## Calculated band gap and volume per atom of crystals of four elements

This table covers 9 crystals of four elements. The band gap and volume per atom shown for each were calculated with r2SCAN, with GPAW as the code.

```
crystal,band gap (eV),volume per atom (Å³)
Al2BSbAs2 (I-4m2),0.48,21.7
La2ScTaO7 (Cmmm),3.11,14.3
Cu2HgPbS4 (I-42m),0.00,22.3
RbIn2AgBr8 (P-1),1.29,31.6
AlGaIn2O6 (R3),2.77,10.9
Ga4Sb2AsP (Pm),0.55,25.0
Ga3In2SbAs4 (Cm),0.34,26.1
NbCoIrRu (Pmmm),0.00,13.8
In2CuAgAu (P3m1),0.00,19.6
```

In this table there is no clear relation between the volume per atom and the band gap.